# Calculated lattice parameter a and elastic constant C33 for crystals of space group P4/mmm that contain bromine

The table below lists the lattice parameter a and elastic constant C33 of 10 crystals of space group P4/mmm that contain bromine, calculated with PET-MAD-S 1.6 in UPET.

\begin{tabular}{lrr}
\hline
crystal & a (Å) & C33 (GPa) \\
\hline
Sc2PBr3 & 5.39 & 169.20 \\
Ag2BrF & 3.90 & 111.81 \\
NaSnBr2F & 5.86 & 92.54 \\
NaCuBr2 & 3.96 & 58.32 \\
KBr2Cl & 4.37 & 54.28 \\
K2IBr & 4.15 & 50.17 \\
CsBr2Cl & 4.83 & 46.40 \\
CsSnI2Br & 6.25 & 41.76 \\
Cs2HBr & 4.11 & 35.50 \\
RbIBr2 & 5.07 & 31.90 \\
\hline
\end{tabular}

Sorting the crystals by elastic constant C33 does not bring any clear order into the lattice parameter a. The elastic constant C33 ranges from 31.90 GPa for RbIBr2 up to 169.20 GPa for Sc2PBr3.